Below are 10 crystals of space group Cmmm with their formation energy, Debye temperature and volume per atom, each calculated with SevenNet-l3i5 using SevenNet.

```
crystal     formation energy (eV/atom)  elastic Debye temperature (K)  volume per atom (Å³)
HfGeO4                           -2.52                         551.27                 11.23
Mg3ZnO4                          -2.35                         682.53                  9.79
WMoSi4                           -0.44                         491.43                 13.62
IrRuO4                           -0.90                         431.39                 10.95
Zr2TiSiO8                        -2.95                         692.78                 11.28
HfSiO4                           -2.92                         639.61                 10.34
CoAg                              0.26                         258.36                 14.53
ZrSiO4                           -2.78                         758.39                 10.66
Ba2SrSn3O9                       -2.18                         493.15                 14.42
TiSiO4                           -2.77                         892.62                  9.33
```

The Debye temperature tends to be lower where the formation energy is higher. One exception: TiSiO4 has a higher formation energy than Zr2TiSiO8 (-2.77 eV/atom against -2.95 eV/atom), while its Debye temperature is higher (892.62 K against 692.78 K). TiSiO4 has the highest Debye temperature in the table (892.62 K), and CoAg has the lowest (258.36 K). The Debye temperature averages 694.97 K over the 5 crystals that contain silicon and 483.34 K over all others. Moving one element down its group gives TiSiO4 892.62 K, ZrSiO4 758.39 K, HfSiO4 639.61 K. The Debye temperature falls throughout.